### Computed lattice parameter b and band gap of crystals of space group Immm that contain silicon

Below are calculated lattice parameter b and band gap for 6 crystals of space group Immm that contain silicon. The calculations used SCAN and ran in VASP.

| crystal | b (Å) | band gap (eV) |
|---|---|---|
| Nb2NiSi2 | 5.0419 | 0.000 |
| Nb2PtSi2 | 5.1782 | 0.000 |
| LiSi | 5.4806 | 0.000 |
| Si3SnO8 | 6.0301 | 4.494 |
| SiGeSn2O8 | 6.3491 | 2.189 |
| SiSn3O8 | 6.5317 | 2.205 |

There is a clear trend. A larger band gap tends to come with a larger lattice parameter b. A few crystals may break it. Not every crystal fits. Si3SnO8 has a larger band gap than SiGeSn2O8, 4.494 eV against 2.189 eV. Yet its lattice parameter b is smaller, 6.0301 Å against 6.3491 Å. The 3 crystals that contain oxygen have a mean band gap of 2.963 eV. The others average 0.000 eV.